# Maximum atomic spin moment and maximum gap near the Fermi level of point defects in crystals that contain indium

This table gives calculated maximum atomic spin moment and maximum gap near the Fermi level for 7 point defects in crystals that contain indium. All values come from HISS calculations that we run in the unnamed code.

```
crystal	crystal structure	defect	max. spin moment of an atom (μB)	max. gap near the Fermi level (eV)
InAs	zinc blende	25% Nb	1.48	0.902
In2O3	R-3c	25% Li	0.66	2.071
In2S3	R-3c	Fe-doped, cell of 40 atoms	4.10	2.321
InGaZnO4	R3m	Ag-doped, cell of 28 atoms	0.91	2.487
Mg2InPN4	Pmn2_1	Ge-doped, cell of 64 atoms	0.12	2.520
In2Si2O7	C2/m	As-doped, cell of 44 atoms	0.36	2.601
Na3InP2O8	C2/m	N-doped, cell of 42 atoms	0.59	3.961
```

Of all the crystals here, N-doped Na3InP2O8 shows the largest maximum gap near the Fermi level, at 3.961 eV, while InAs with 25% Nb shows the smallest maximum gap near the Fermi level, at 0.902 eV. As a rule, the table shows a smaller maximum atomic spin moment for crystals whose maximum gap near the Fermi level is larger. The trend breaks for N-doped Na3InP2O8 and Ge-doped Mg2InPN4. Although the maximum gap near the Fermi level of N-doped Na3InP2O8 is larger (3.961 eV, compared with 2.520 eV for Ge-doped Mg2InPN4), the maximum atomic spin moment of N-doped Na3InP2O8 is larger (0.59 μB, compared with 0.12 μB). Taking the 4 crystals that contain oxygen as one group, we obtain a mean maximum gap near the Fermi level of 2.780 eV. The other crystals give 1.914 eV.